## Calculated band gaps for crystals that contain titanium

Here are 8 crystals that contain titanium with their band gaps. The values come from r2SCAN0 calculations run in VASP 6.6.1. For the geometries, I used structures that had already been relaxed with r2SCAN, a different method. The mean atomic mass is taken from the formula, not from any of the calculations.

```
crystal           mean atomic mass (u)  band gap (eV)
BaTi2PbO6 (P4mm)                  53.6           4.25
Rb2TiCl6 (Fm-3m)                  47.9           4.46
ZrHfTiGeO8 (Pm)                   43.2           6.25
CaTi2PbO6 (P4mm)                  43.9           4.30
Sr2HfTiO6 (Amm2)                  49.8           5.08
KScTi2O6 (Amm2)                   27.6           4.97
La2Ti2O7 (Fd-3m)                  44.1           5.41
BaCaTi2O6 (P4mm)                  36.9           4.37
```

I don't see any clear relation between the mean atomic mass and the band gap in this table. CaTi2PbO6 and La2Ti2O7 have nearly the same mean atomic mass (43.9 u and 44.1 u), but clearly different values of band gap: 4.30 eV and 5.41 eV. The largest band gap here belongs to ZrHfTiGeO8, at 6.25 eV. The smallest band gap belongs to BaTi2PbO6, at 4.25 eV.

Keep in mind that calculations like these don't tell you whether all of these crystals can actually be made. Some of them exist only on paper.